We calculated the volume per atom and density of 6 crystals of space group P-3m1 with PBE in VASP, and the table collects the results. Unlike the other columns, the mean atomic mass comes directly from the formula, not from the calculations. A slight overestimate of volume is typical of PBE, so its densities come out slightly too low.

```
crystal  volume per atom (Å³)  density (g/cm³)  mean atomic mass (u)
Si2C3                    12.8              2.4                 18.44
Hg3P2                    22.8              9.7                132.74
Bi2Se5                   32.3              6.0                116.12
Ta3N                     14.9             15.5                139.21
SbH                      31.0              3.3                 61.38
Na3B2                    21.4              1.4                 18.12
```

The volume per atom does not follow the mean atomic mass in any clear way here. The largest volume per atom belongs to Bi2Se5, at 32.3 Å³. The smallest belongs to Si2C3, at 12.8 Å³.